The band gap and lattice parameter b shown for these 11 crystals of space group P2/m are calculated values, obtained with optB88-vdW in VASP 6.6.1.

```
crystal	band gap (eV)	b (Å)
LuYF6	7.41	3.89
LaLuF6	6.41	4.01
NiPtMo2	0.00	2.84
GeSnSe2S2	0.18	3.69
NiPtRu2	0.00	2.69
Si3Ge	0.50	3.92
SrZn2N2	0.00	3.43
GeSnS4	0.71	3.59
AlNiCu2	0.00	2.73
GeSnSe4	0.00	3.79
Fe2NiPt	0.00	2.66
```

Crystals with a larger band gap tend to have a larger lattice parameter b as well. The rule does not hold for every pair. GeSnS4 has a larger band gap than GeSnSe4 (0.71 eV against 0.00 eV), yet a smaller lattice parameter b (3.59 Å against 3.79 Å). Of all the crystals listed, LaLuF6 has the largest lattice parameter b (4.01 Å) and Fe2NiPt the smallest lattice parameter b (2.66 Å). A mean lattice parameter b of 2.73 Å for the 4 crystals that contain nickel stands against 3.76 Å for all the others.